**Crystals that contain oxygen, calculated densities of states near the Fermi level**

Listed below are 14 crystals that contain oxygen with their densities of states near the Fermi level, as computed with PBE in Quantum ESPRESSO 7.5. The structures used here had been relaxed previously with a separate method, r2SCAN. The column of mean atomic mass depends only on the formula of each crystal, not on the calculations.

| crystal | DOS within 0.2 eV of the Fermi level (states/eV per atom) | mean atomic mass (u) |
|---|---|---|
| Al2SnPbO6 (R32) | 0.064 | 47.6 |
| Sr2PbO3 (Immm) | 0.141 | 71.7 |
| BaSrTiNbO6 (F-43m) | 0.210 | 46.2 |
| BaSrHfNbO6 (F-43m) | 0.223 | 59.2 |
| IrMoO5 (Amm2) | 0.265 | 52.6 |
| ZrNbPb2O6 (P4mm) | 0.271 | 69.5 |
| SrCu2O3 (Cmmm) | 0.311 | 43.8 |
| KScNb2O6 (Amm2) | 0.334 | 36.6 |
| ZrNbPb2O6 (P4/mmm) | 0.367 | 69.5 |
| YTiO3 (cubic perovskite) | 0.383 | 37.0 |
| NaMoSO (R3m) | 0.416 | 41.7 |
| NbRuO4 (Cmmm) | 0.678 | 43.0 |
| ZnCdCu2O4 (Pm) | 0.763 | 46.1 |
| AgNO3 (R-3c) | 1.110 | 34.0 |

The table shows a tendency for the mean atomic mass and the density of states near the Fermi level to vary in opposite directions. Contrary to this tendency, the density of states near the Fermi level of ZnCdCu2O4 (0.763 states/eV per atom) is higher than that of KScNb2O6 (0.334 states/eV per atom), even though the mean atomic mass of ZnCdCu2O4 (46.1 u) is higher than that of KScNb2O6 (36.6 u). The mean atomic mass of BaSrTiNbO6 (46.2 u) is close to that of ZnCdCu2O4 (46.1 u). Their density of states near the Fermi level, however, differs clearly, at 0.210 states/eV per atom and 0.763 states/eV per atom.